**Computed band gaps for a set of crystals that contain tin**

Here we compare 8 crystals that contain tin in terms of their band gaps. The values were computed with PBE, using CP2K 2026.2. It should be kept in mind that the mean atomic mass follows from the formula alone and is not a computed result.

```
crystal               band gap (eV)  mean atomic mass (u)
Ni2Ru2Si2GeSn (Pm)             0.00                 70.88
Rb2SrSnBr6 (P2_1/c)            1.74                 85.67
Sr4ZrHfSn2O12 (I4/m)           2.85                 52.48
SiSn3O8 (P2/m)                 0.94                 42.68
BaSnP2O8 (C2/m)                3.36                 37.16
Ge2Sn (P-6m2)                  0.00                 87.99
Ca2Sn2Pb3Sb (P-4m2)            0.00                132.62
HfCd4SnO8 (P2/m)               0.84                 62.49
```

Crystals with a larger band gap mostly show a lower mean atomic mass, even if a few do not follow this pattern. The tendency breaks down for Rb2SrSnBr6 and HfCd4SnO8: Rb2SrSnBr6 has the larger band gap of the two (1.74 eV against 0.84 eV), yet its mean atomic mass (85.67 u) is higher than that of HfCd4SnO8 (62.49 u). A useful split is between the 4 crystals that contain oxygen and the others. The mean band gap is 2.00 eV for the former and 0.43 eV for the latter.